I calculated the maximum gap near the Fermi level and distance to the site's neighbours of 11 point defects in crystals that contain oxygen with r2SCAN+D3(BJ), using the unnamed plane-wave code, and the values are collected in the table below.

\begin{tabular}{lrrrr}
\hline
crystal & crystal structure & defect & max. gap near the Fermi level (eV) & mean distance to neighbours (Å) \\
\hline
SnO2 & rutile & 12.5\% As & 0.5 & 2.36 \\
AlGa2InO6 & R3 & Sn-doped, cell of 40 atoms & 3.0 & 2.13 \\
V2O5 & Pmmn & Ru-doped, cell of 28 atoms & 0.8 & 1.88 \\
ZnWO4 & P2/c & Ag-doped, cell of 24 atoms & 1.8 & 2.21 \\
LaYNb2O8 & C2 & Mo-doped, cell of 24 atoms & 2.5 & 1.86 \\
ZnAl2O4 & spinel & 12.5\% Se & 2.7 & 2.14 \\
TaGaO4 & P2/c & 12.5\% S & 2.2 & 2.40 \\
BaZn2O3 & Immm & 10\% In & 1.8 & 2.15 \\
Y2O3 & P-3m1 & Cd-doped, cell of 45 atoms & 4.4 & 2.52 \\
CaGe2O5 & Pbam & Sn-doped, cell of 32 atoms & 3.7 & 2.03 \\
BaTiO3 & P4mm & Sc-doped, cell of 40 atoms & 2.4 & 2.10 \\
\hline
\end{tabular}

In this table, distance to the site's neighbours does not follow maximum gap near the Fermi level in any consistent direction. The spread in distance to the site's neighbours is set by Cd-doped Y2O3, at 2.52 Å, and Mo-doped LaYNb2O8, at 1.86 Å.